Calculated Fermi velocity and density of states near the Fermi level of crystals with the bcc structure

Here we list 14 crystals with the bcc structure together with their Fermi velocity and density of states near the Fermi level. The values are results of LDA (VWN) calculations that we run in FLEUR. A relaxation with PBE provides the crystal structures for these calculations.

```
crystal  mean Fermi velocity (×10⁵ m/s)  DOS within 0.2 eV of the Fermi level (states/eV per atom)
Ni                                 2.41                                                       1.90
Ti                                 2.99                                                       2.29
Ru                                 3.61                                                       2.03
Hf                                 3.93                                                       1.87
Fe                                 3.97                                                       1.00
Pd                                 4.59                                                       1.34
Tc                                 5.71                                                       1.44
Mo                                 7.85                                                       0.63
W                                  8.06                                                       0.47
Li                                 8.19                                                       0.49
Mg                                11.50                                                       0.43
Pb                                12.65                                                       0.61
Au                                13.65                                                       0.30
In                                14.39                                                       0.47
```

Crystals with a higher density of states near the Fermi level mostly have a lower Fermi velocity. One departure is seen for Pb, whose density of states near the Fermi level of 0.61 states/eV per atom is higher than the 0.47 states/eV per atom of W, while its Fermi velocity of 12.65 ×10⁵ m/s is higher than the 8.06 ×10⁵ m/s of W.

Tc and Fe likewise go against it. With 1.44 states/eV per atom, Tc has a higher density of states near the Fermi level than Fe with 1.00 states/eV per atom, yet the Fermi velocity of Tc (5.71 ×10⁵ m/s) is higher than that of Fe (3.97 ×10⁵ m/s). At the top of the range for Fermi velocity stands In with 14.39 ×10⁵ m/s. At the bottom stands Ni with 2.41 ×10⁵ m/s.